The table lists the density and band gap of 9 crystals of 5 elements, calculated with PBE in GPAW.

| crystal | structure | density (g/cm³) | band gap (eV) |
|---|---|---|---|
| Na2LiGa3Se3S3 | P31c | 4.1 | 0.981 |
| In2Cu2TeSe2S | C2 | 5.4 | 0.000 |
| NaSrLaWO6 | F-43m | 5.6 | 2.527 |
| Na3Sc3Ag6As4P2 | P321 | 5.7 | 0.000 |
| ScGeSnSb3Te8 | Pm | 6.0 | 0.000 |
| BaNaTiBiO6 | F-43m | 6.2 | 0.672 |
| CaHfTiPbO6 | I-4 | 7.4 | 2.589 |
| LaYRe4Si2C2 | Amm2 | 10.9 | 0.000 |
| Ta2PtWSi3Ge | Pm | 12.0 | 0.000 |

- The density of Ta2PtWSi3Ge, 12.0 g/cm³, is the highest density in the set. At the other end lies Na2LiGa3Se3S3, with 4.1 g/cm³.
- No clear relation between band gap and density is apparent in this table.
- Separating the 4 crystals that contain sodium from the others gives mean density values of 5.4 g/cm³ and 8.3 g/cm³, respectively.